### Results on longitudinal speed of sound and transverse speed of sound for crystals that contain iron

For 6 crystals that contain iron, the longitudinal speed of sound and transverse speed of sound have been calculated with SevenNet-0, using SevenNet. The results are collected in the table below.

| crystal | structure | longitudinal speed of sound (km/s) | transverse speed of sound (km/s) |
|---|---|---|---|
| ZrFe2 | cubic Laves | 5.33 | 2.65 |
| Fe2Co3Ni3 | P4mm | 4.93 | 2.25 |
| FeCo2Pd | P4mm | 4.04 | 2.44 |
| FePt | P4/mmm | 4.18 | 1.98 |
| MnFeCo2Ni4 | Pmm2 | 5.27 | 2.56 |
| FeCoNiPt | Pmmm | 3.68 | 1.86 |

The highest transverse speed of sound in the table belongs to ZrFe2 (2.65 km/s), the lowest to FeCoNiPt (1.86 km/s). The table shows a tendency for longitudinal speed of sound and transverse speed of sound to increase together, though not without exceptions. One departure from the trend concerns Fe2Co3Ni3 and FeCo2Pd. With a longitudinal speed of sound of 4.93 km/s, Fe2Co3Ni3 lies above FeCo2Pd at 4.04 km/s, but its transverse speed of sound, 2.25 km/s, is lower than that of FeCo2Pd, 2.44 km/s.